The mean nearest-neighbour distance, Young's modulus, maximum zone-centre phonon frequency without LO shift and Debye temperature of 7 crystals of three elements were computed in UPET 0.3.1 at the PET-MAD-S 1.6 level and are listed here.

| crystal | structure | mean nearest-neighbour distance (Å) | Young's modulus (GPa) | max. phonon at Γ, no LO shift (cm⁻¹) | elastic Debye temperature (K) |
|---|---|---|---|---|---|
| V6CN5 | P2/m | 2.0206 | 322.77 | 722.3 | 724 |
| Ge4SeS7 | R3m | 2.4288 | 80.11 | 357.2 | 338 |
| Hf3Si3N8 | Pm | 1.8187 | 91.96 | 1022.0 | 319 |
| CaPbF4 | P4/mmm | 2.4278 | 80.09 | 359.2 | 306 |
| ZrRuTe | half-Heusler | 2.7268 | 137.03 | 210.7 | 298 |
| GaAuS3 | Cc | 2.3365 | 49.31 | 366.0 | 224 |
| ZnPb3Te4 | Cmmm | 3.0988 | 49.97 | 123.0 | 165 |

V6CN5 has the highest Young's modulus, 322.77 GPa, while GaAuS3 has the lowest, 49.31 GPa. The Debye temperature and the Young's modulus mostly rise together across the table. The tendency fails for Ge4SeS7 and ZrRuTe. Although Ge4SeS7 has the higher Debye temperature, 338 K against 298 K, its Young's modulus of 80.11 GPa is lower than the 137.03 GPa of ZrRuTe.